Below are the density and volume per atom of 10 elemental crystals. The values come from RPBE calculations done in VASP, not from measurement. Volumes calculated with RPBE are usually slightly larger than measured ones, which makes the densities slightly too low.

| crystal | structure | density (g/cm³) | volume per atom (Å³) |
|---|---|---|---|
| Te | diamond | 4.40 | 48.2 |
| Bi | P6_3/mmc | 10.65 | 32.6 |
| W | diamond | 12.05 | 25.3 |
| As | P6_3/mmc | 6.32 | 19.7 |
| Pt | Pm-3m | 17.60 | 18.4 |
| Al | C2/c | 2.49 | 18.0 |
| W | Pm-3n | 18.38 | 16.6 |
| Zn | P6_3/mmc | 6.84 | 15.9 |
| Pd | bcc | 11.15 | 15.8 |
| Mn | P6_3/mmc | 8.20 | 11.1 |

Of all entries, Te has the largest volume per atom (48.2 Å³), while Mn has the smallest (11.1 Å³). Sorting by the density does not put the volume per atom in any recognisable order here. The density of a crystal follows from two numbers: the mean atomic mass and the volume per atom. Dividing the first (in u) by the second (in Å³) and multiplying by 1.6605 gives g/cm³.